We start from a table of 15 point defects in crystals that contain lithium. The columns give the outward shift of the neighbours, defect formation energy and maximum shift of a host atom, which were obtained from MACE-MPA-0 calculations run in MACE 0.3.16.

| crystal | crystal structure | defect | mean outward shift of neighbours (Å) | defect formation energy (eV) | max. shift of a host atom (Å) |
|---|---|---|---|---|---|
| Li8PbO6 | R-3 | O vacancy, cell of 29 atoms | 0.22 | 3.469 | 0.642 |
| LiAlCo4Se8 | F-43m | Se vacancy (next to 1 Al and 3 Co), cell of 27 atoms | 0.18 | 2.783 | 0.241 |
| Ba2LiOsO6 | Fm-3m | Li-on-Os antisite, cell of 40 atoms | 0.17 | 6.636 | 0.198 |
| Li2HfF6 | P-31m | Li vacancy, cell of 26 atoms | 0.13 | 5.583 | 0.154 |
| Li2CdGe | Heusler | Cd-on-Li antisite, cell of 32 atoms | 0.12 | 0.850 | 0.149 |
| LiC | Immm | Li vacancy, cell of 31 atoms | 0.07 | 2.159 | 0.211 |
| Li3Sb | P6_3/mmc | Li-on-Sb antisite, cell of 24 atoms | 0.06 | 4.274 | 0.133 |
| Li2CdSiO4 | C2/m | Li vacancy, −2.4% biaxial strain in the (001) plane, cell of 23 atoms | 0.04 | 3.225 | 0.250 |
| LiPd2Sb | Heusler | Li-on-Pd antisite, cell of 32 atoms | 0.02 | -0.016 | 0.029 |
| LiAg2Sn | Heusler | Li-on-Ag antisite, cell of 32 atoms | 0.01 | -0.543 | 0.033 |
| NaLiPt4 | F-43m | Pt-on-Li antisite, cell of 24 atoms | -0.01 | 2.372 | 0.017 |
| Li2InNi | F-43m | Ni-on-Li antisite (next to 4 In and 4 Li), cell of 32 atoms | -0.05 | 0.317 | 0.070 |
| Li2SnN2 | P-3m1 | Li vacancy, cell of 44 atoms | -0.07 | 1.157 | 0.273 |
| NaLiTa2O6 | R3 | Li-on-Na antisite, cell of 40 atoms | -0.08 | -0.254 | 0.134 |
| LiMgPtSn | F-43m | Li vacancy, cell of 31 atoms | -0.10 | 0.339 | 0.139 |

If we sort by outward shift of the neighbours, the O vacancy in Li8PbO6 comes out on top with 0.22 Å and the Li vacancy in LiMgPtSn ends up last with -0.10 Å. Comparing the columns, crystals with a higher defect formation energy mostly have a larger outward shift of the neighbours as well.

A departure from this is found for the Li vacancy in Li2SnN2 and the Li-on-Pd antisite in LiPd2Sb. Although the defect formation energy of the Li vacancy in Li2SnN2 is higher (1.157 eV versus -0.016 eV), its outward shift of the neighbours is smaller (-0.07 Å versus 0.02 Å). The mean outward shift of the neighbours is -0.05 Å for the 3 crystals that contain tin and 0.07 Å for those that do not.